**Silicon vacancies in crystals that contain germanium compared by outward shift of the neighbours and defect formation energy**

Collected here are 20 silicon vacancies in crystals that contain germanium together with their outward shift of the neighbours and defect formation energy, as calculated in GPAW with PBEsol.

| crystal | crystal structure | defect | mean outward shift of neighbours (Å) | defect formation energy (eV) |
|---|---|---|---|---|
| Si3GeO8 | Cmmm | Si vacancy (site 2 of 2), cell of 23 atoms | 0.096 | 14.148 |
| Si5Ge | I-4m2 | Si vacancy (site 3 of 3), cell of 29 atoms | -0.320 | 3.218 |
| Si3Ge | C2/m | Si vacancy (next to 2 Ge and 2 Si), cell of 31 atoms | -0.330 | 3.102 |
| W3MoSi7Ge | Pmm2 | Si vacancy (site 4 of 5), cell of 23 atoms | -0.034 | 2.927 |
| Si7Ge | Cm | Si vacancy (site 5 of 7), cell of 31 atoms | 0.400 | 2.865 |
| Si7Ge5 | Cm | Si vacancy (site 7 of 7), cell of 23 atoms | 0.174 | 2.826 |
| Si14GeC | P3m1 | Si vacancy (site 2 of 14), cell of 47 atoms | -0.411 | 2.786 |
| SiGe | Cmc2_1 | Si vacancy, +2.4% biaxial strain in the (10-10) plane, cell of 31 atoms | -0.214 | 2.766 |
| Si9Ge | R3m | Si vacancy (site 8 of 9), cell of 29 atoms | -0.571 | 2.689 |
| Si5Ge7 | R3 | Si vacancy (site 3 of 5), cell of 23 atoms | -0.372 | 2.603 |
| Si2Ge | P3m1 | Si vacancy (site 6 of 8), cell of 47 atoms | 0.185 | 2.593 |
| Si2Ge5 | C2/m | Si vacancy (next to 3 Ge and 1 Si), cell of 27 atoms | -0.483 | 2.581 |
| SiGe5 | P-3m1 | Si vacancy, cell of 35 atoms | -0.376 | 2.464 |
| Si8Ge7C | C2 | Si vacancy (site 4 of 4), cell of 31 atoms | 0.297 | 2.339 |
| Si5GeSn2 | P-42m | Si vacancy (next to 1 Ge, 1 Si and 2 Sn), cell of 31 atoms | -0.242 | 1.964 |
| Si5Ge2C | Pmm2 | Si vacancy (site 2 of 3), cell of 31 atoms | -0.299 | 1.811 |
| Si9Ge2C | P3m1 | Si vacancy (site 8 of 9), cell of 47 atoms | 0.237 | 1.711 |
| Si2GeC | Cm | Si vacancy (site 6 of 6), cell of 23 atoms | 0.350 | 1.550 |
| Si4Ge3Sn | P3m1 | Si vacancy (next to 1 Si and 3 Sn), cell of 31 atoms | -0.321 | 1.094 |
| Si4Ge3C | Amm2 | Si vacancy (next to 2 C), cell of 31 atoms | 0.626 | 0.772 |

Of the crystals in the table, the Si vacancy in Si4Ge3C has the largest outward shift of the neighbours, at 0.626 Å, while the Si vacancy in Si9Ge has the smallest, at -0.571 Å. The defect formation energy does not follow the outward shift of the neighbours in any clear way here. The 6 crystals that contain carbon have a mean outward shift of the neighbours of 0.133 Å, against -0.172 Å for the others. We treat the defects as neutral, and their energies are taken relative to the pure elements with which atoms are exchanged.